Calculations with PBE in VASP provided the lattice parameter a, density of states near the Fermi level and density of the 9 crystals of space group P3m1 that contain antimony collected in the following table. The mean atomic mass given in the table is not a result of the calculations. It follows directly from the chemical formula.

| crystal | a (Å) | DOS within 0.2 eV of the Fermi level (states/eV per atom) | mean atomic mass (u) | density (g/cm³) |
|---|---|---|---|---|
| InAuSb2 | 4.38 | 0.588 | 139 | 7.03 |
| AuSn2SbSe5 | 4.13 | 0.444 | 106 | 6.69 |
| InBSb2 | 4.12 | 0.271 | 92 | 5.78 |
| TaSbC2 | 3.58 | 0.439 | 82 | 7.88 |
| Ga3Sb2N | 4.04 | 0.235 | 78 | 5.43 |
| AlGa2Sb2N | 4.04 | 0.253 | 71 | 4.97 |
| Ga2InSbN2 | 3.22 | 0.239 | 67 | 6.34 |
| MgGeSbN | 3.84 | 0.084 | 58 | 4.53 |
| Al2Ga2SbN3 | 3.15 | 0.145 | 45 | 4.89 |

- Of all the entries, InAuSb2 shows the highest density of states near the Fermi level (0.588 states/eV per atom), while MgGeSbN shows the lowest density of states near the Fermi level (0.084 states/eV per atom).
- The density of states near the Fermi level and the mean atomic mass vary largely in the same direction: a higher density of states near the Fermi level usually coincides with a higher mean atomic mass.
- One deviation concerns TaSbC2 and InBSb2. The density of states near the Fermi level is higher for TaSbC2, at 0.439 states/eV per atom against 0.271 states/eV per atom, but the mean atomic mass of TaSbC2, 82 u, is lower than that of InBSb2, 92 u.

It should be recognized that such calculations cannot determine whether every crystal listed can actually be prepared. Several are known only from theory.